Point defects in crystals that contain indium compared by change in volume per atom, density of states near the Fermi level and distance to the site's neighbours

Quantum ESPRESSO calculations with PBE gave the change in volume per atom, density of states near the Fermi level and distance to the site's neighbours of the 11 point defects in crystals that contain indium in the table.

| crystal | crystal structure | defect | change in volume (%) | DOS within 0.4 eV of the Fermi level (states/eV per atom) | mean distance to neighbours (Å) |
|---|---|---|---|---|---|
| In3Sb2P | P3m1 | Sn-doped, cell of 24 atoms | 1.1 | 0.126 | 2.80 |
| Ga4In2As3N3 | P3m1 | 16.7% C | -0.6 | 0.161 | 2.18 |
| CaIn2 | P6_3/mmc | Sr-doped, cell of 36 atoms | 0.9 | 0.205 | 3.58 |
| InAu | P4/mmm | Hg-doped, cell of 32 atoms | 1.3 | 0.312 | 3.13 |
| In7Au4Sn | P-43m | Mg-doped, cell of 24 atoms | -1.4 | 0.348 | 2.84 |
| AlInCu | Amm2 | 25% Hg | 0.0 | 0.356 | 3.09 |
| In3Pt2Sn | R3m | 16.7% Ag | -1.7 | 0.378 | 2.80 |
| InSe | rock salt | Sb-doped, cell of 32 atoms | 0.8 | 0.452 | 2.94 |
| GaIn4Te5 | R-3m | 6.67% Br | 0.7 | 0.458 | 3.24 |
| In2SbAs | P4mm | Te-doped, cell of 32 atoms | 2.7 | 0.463 | 2.66 |
| BaIn4Si3 | P4/mmm | 16.7% Ge | 1.1 | 0.484 | 3.00 |

The density of states near the Fermi level ranges from 0.126 states/eV per atom for Sn-doped In3Sb2P to 0.484 states/eV per atom for BaIn4Si3 with 16.7% Ge. The table shows no clear relation between change in volume per atom and density of states near the Fermi level.